# Distance to the site's neighbours and change in volume per atom of cadmium-doped crystals

Here 8 cadmium-doped crystals appear with their distance to the site's neighbours and change in volume per atom, each computed with PBEsol using VASP 6.6.1.

| crystal | crystal structure | defect | mean distance to neighbours (Å) | change in volume (%) |
|---|---|---|---|---|
| Li | R-3m | Cd-doped, cell of 48 atoms | 2.97 | -1.357 |
| NaBiO3 | R-3 | Cd-doped, cell of 30 atoms | 2.34 | 0.138 |
| Ti2GaC | P6_3/mmc | Cd-doped, cell of 32 atoms | 2.96 | 1.275 |
| BN | zinc blende | Cd-doped, cell of 54 atoms | 1.94 | 5.017 |
| In2Ag2Se3S | C2 | Cd-doped, cell of 32 atoms | 2.60 | -0.364 |
| Li3Mg3Ag2 | Amm2 | Cd-doped, cell of 32 atoms | 2.95 | 0.226 |
| GaInSbAs | R3m | Cd-doped, cell of 28 atoms | 2.69 | -0.946 |
| Ta2AlC | P6_3/mmc | Cd-doped, cell of 32 atoms | 2.99 | 0.938 |

Of all entries, Cd-doped BN reaches the largest change in volume per atom (5.017 %), while Cd-doped Li stays at the smallest (-1.357 %). Knowing the change in volume per atom tells us little about the distance to the site's neighbours here.